Computed maximum zone-centre phonon frequency without LO shift and volume per atom for crystals of space group P4/nmm

The table lists the maximum zone-centre phonon frequency without LO shift and volume per atom of 14 crystals of space group P4/nmm, calculated with PET-MAD-S 1.6 in UPET 0.3.1. Only the mean atomic mass is taken directly from the formula.

| crystal | max. phonon at Γ, no LO shift (cm⁻¹) | mean atomic mass (u) | volume per atom (Å³) |
|---|---|---|---|
| KCdSb | 143 | 91 | 32.0 |
| CsZnBi | 150 | 136 | 35.9 |
| Pd2PbAs2 | 196 | 114 | 19.9 |
| SrCdSbF | 243 | 85 | 23.7 |
| ZrGa2Cu | 252 | 74 | 16.7 |
| YInPt2P | 308 | 125 | 19.5 |
| BaSrF4 | 353 | 50 | 17.9 |
| MgAuP | 364 | 84 | 18.1 |
| NaAlSi | 400 | 26 | 20.6 |
| LaAgSO | 451 | 74 | 18.7 |
| LaCuSO | 461 | 63 | 16.8 |
| MoSiAs | 485 | 66 | 15.1 |
| NbWC | 694 | 96 | 13.1 |
| NaLaMoO5 | 872 | 42 | 16.0 |

In the table, the largest volume per atom belongs to CsZnBi (35.9 Å³) and the smallest volume per atom to NbWC (13.1 Å³). On the whole, the volume per atom falls as the maximum zone-centre phonon frequency without LO shift rises, though not in every case. An exception is NaAlSi: its maximum zone-centre phonon frequency without LO shift is higher than that of ZrGa2Cu (400 cm⁻¹ against 252 cm⁻¹), yet its volume per atom is larger (20.6 Å³ against 16.7 Å³).